**Calculated volume per atom, formation energy and density: crystals of space group P2/m**

Here 9 crystals of space group P2/m are listed with volume per atom, formation energy and density. These values were calculated in VASP 6.6.1 with PBE.

```
crystal      volume per atom (Å³)  formation energy (eV/atom)  density (g/cm³)
YAlGa2N4                    10.91                     −0.5725             5.92
MnNi2Pt                     12.91                     −0.1473            11.81
Li5NCl2                     14.10                     −1.1061             1.76
CoPtRuMoSi8                 15.07                     −0.2492             6.21
Ti2CoRuSi8                  15.25                     −0.3506             4.36
Li6LaYP4                    16.93                     −1.0298             3.22
Li6LaYAs4                   18.45                     −1.0180             4.27
SrLuAl4Ge4                  21.84                     −0.3693             5.03
Li6LaYSb4                   22.27                     −0.8598             4.70
```

At 11.81 g/cm³, MnNi2Pt has the highest density in the table. At the other end stands Li5NCl2, with 1.76 g/cm³. Crystals with a higher density mostly have a higher formation energy as well. The rule has exceptions. The tendency fails for YAlGa2N4 and Ti2CoRuSi8. The density is 5.92 g/cm³ for YAlGa2N4 and 4.36 g/cm³ for Ti2CoRuSi8. The formation energy is −0.5725 eV/atom for YAlGa2N4 and −0.3506 eV/atom for Ti2CoRuSi8, so that of YAlGa2N4 is lower. Crystals that contain lithium number 4. Their density averages 3.49 g/cm³. The rest average 6.67 g/cm³. The density rises steadily along Li6LaYP4 3.22 g/cm³, Li6LaYAs4 4.27 g/cm³, Li6LaYSb4 4.70 g/cm³. In this series one element moves down its group.

Not every crystal listed here is known to be makeable. Some exist only as calculated structures.